**Results for lutetium-doped crystals: substitution energy and change in volume per atom**

The table below lists substitution energy and change in volume per atom for 14 lutetium-doped crystals, all calculated with PET-OMat-S in UPET.

<table>
<tr><th>crystal</th><th>crystal structure</th><th>defect</th><th>substitution energy (eV)</th><th>change in volume (%)</th></tr>
<tr><td>SnS2</td><td>I4_1/amd</td><td>Lu-doped, cell of 24 atoms</td><td>-2.98</td><td>1.9</td></tr>
<tr><td>BaTiO3</td><td>P4mm</td><td>Lu-doped, cell of 40 atoms</td><td>-0.78</td><td>0.0</td></tr>
<tr><td>ScSbO4</td><td>I-4</td><td>Lu-doped, cell of 48 atoms</td><td>-0.37</td><td>1.0</td></tr>
<tr><td>YMg2B6</td><td>Cmmm</td><td>Lu-doped, cell of 36 atoms</td><td>-0.37</td><td>-0.8</td></tr>
<tr><td>GdCo5</td><td>P6/mmm</td><td>Lu-doped, cell of 36 atoms</td><td>-0.35</td><td>-0.6</td></tr>
<tr><td>Ce2YO3</td><td>P-3m1</td><td>Lu-doped, cell of 24 atoms</td><td>-0.10</td><td>-0.5</td></tr>
<tr><td>YTaO4</td><td>P2/c</td><td>Lu-doped, cell of 24 atoms</td><td>-0.06</td><td>-0.8</td></tr>
<tr><td>ZrPtGe</td><td>half-Heusler</td><td>Lu-doped, cell of 24 atoms</td><td>-0.06</td><td>0.9</td></tr>
<tr><td>YNbO4</td><td>P2/c</td><td>Lu-doped, cell of 24 atoms</td><td>-0.04</td><td>-1.2</td></tr>
<tr><td>ScZr3Co8</td><td>R3m</td><td>Lu-doped, cell of 48 atoms</td><td>0.26</td><td>0.4</td></tr>
<tr><td>LaY3Se4</td><td>Pm-3m</td><td>Lu-doped, cell of 32 atoms</td><td>0.33</td><td>-1.7</td></tr>
<tr><td>RbLaS2</td><td>R-3m</td><td>Lu-doped, cell of 28 atoms</td><td>0.42</td><td>-2.2</td></tr>
<tr><td>LaAl2Ge2</td><td>P-3m1</td><td>Lu-doped, cell of 30 atoms</td><td>0.78</td><td>-1.6</td></tr>
<tr><td>LaSi2</td><td>I4_1/amd</td><td>Lu-doped, cell of 30 atoms</td><td>0.85</td><td>-1.5</td></tr>
</table>

At one end of the substitution energy range we find Lu-doped LaSi2 with 0.85 eV, and at the other end Lu-doped SnS2 with -2.98 eV. There is a clear tendency in the table for a larger change in volume per atom to come with a lower substitution energy. Look at Lu-doped ScZr3Co8 and Lu-doped YMg2B6 to see that the rule is not strict: Lu-doped ScZr3Co8 has a larger change in volume per atom (0.4 % against -0.8 %), but a higher substitution energy (0.26 eV against -0.37 eV). Averaged over the 4 crystals that contain lanthanum, the substitution energy is 0.59 eV, compared with -0.48 eV for the rest.

The defect energies assume atoms are exchanged with the pure elements, and the defects carry no charge.